How crystals that contain arsenic compare: longitudinal speed of sound and formation energy

The table lists 17 crystals that contain arsenic. For each one it gives the longitudinal speed of sound and formation energy. All values were calculated with PBEsol in the unnamed plane-wave code.

| crystal | structure | longitudinal speed of sound (km/s) | formation energy (eV/atom) |
|---|---|---|---|
| Hf4BiAsP2 | P-6m2 | 4.6 | −1.07 |
| Al4AsP3 | P-43m | 7.2 | −0.54 |
| Al2AsP | Pmn2_1 | 6.7 | −0.50 |
| Zn3Al3SbAs2Se3 | Cm | 4.8 | −0.49 |
| TaMoAs4 | P2/m | 5.4 | −0.40 |
| Al7Sb2As2P3 | R3m | 5.9 | −0.35 |
| Rb4CdAsP | R3m | 2.7 | −0.35 |
| Ga3As2P | P3m1 | 5.2 | −0.33 |
| AlGaIn2As2P2 | Fmm2 | 5.0 | −0.30 |
| In4AsP3 | Amm2 | 4.6 | −0.20 |
| Ga6Sb3AsP2 | Pmm2 | 4.7 | −0.19 |
| Cd2Si2AsP3 | C2 | 5.5 | −0.18 |
| Al3InSb3As | R3m | 4.5 | −0.15 |
| In3SbAs2 | Cmc2_1 | 3.8 | −0.14 |
| FeAsI | Pmn2_1 | 5.0 | −0.12 |
| BeCdSi2As4 | I-4 | 5.3 | −0.12 |
| B4SbAsP2 | Cm | 8.2 | −0.04 |

The longitudinal speed of sound and the formation energy vary here without a clear connection. B4SbAsP2 has the highest formation energy in the table, at −0.04 eV/atom. Hf4BiAsP2 has the lowest, at −1.07 eV/atom.